# Table: formation energy, density and band gap of crystals of space group C2/m

The table lists formation energy, density and band gap for 9 crystals of space group C2/m, calculated with AM05 in SIESTA.

| crystal | formation energy (eV/atom) | density (g/cm³) | band gap (eV) |
|---|---|---|---|
| Na3Li2Cl5 | −1.887 | 2.092 | 5.38 |
| LaMg2NbO6 | −2.773 | 4.603 | 2.92 |
| LaNbSn2O6 | −2.250 | 6.018 | 1.63 |
| LiAgF | −1.578 | 5.385 | 0.00 |
| Ta4Co7Cu | −0.231 | 13.524 | 0.00 |
| TiTa2NbO8 | −2.827 | 7.656 | 0.00 |
| Ti2W3 | −0.055 | 13.691 | 0.00 |
| Hf3CN2 | −1.763 | 13.641 | 0.00 |
| In2Au3Sn | −0.053 | 12.610 | 0.00 |

Of all entries, Ti2W3 has the highest density at 13.691 g/cm³, while Na3Li2Cl5 has the lowest at 2.092 g/cm³. Crystals with a larger band gap mostly have a lower density. LaNbSn2O6 and LiAgF run against this: LaNbSn2O6 has the larger band gap (1.63 eV against 0.00 eV), yet its density is higher, 6.018 g/cm³ against 5.385 g/cm³. Crystals that contain niobium, 3 in all, show a mean density of 6.092 g/cm³. For the others the mean is 10.157 g/cm³. As is usual for AM05, the calculated band gaps tend to fall short of measured ones. Calculations like these leave open whether each crystal can be made. A few have never existed outside of paper.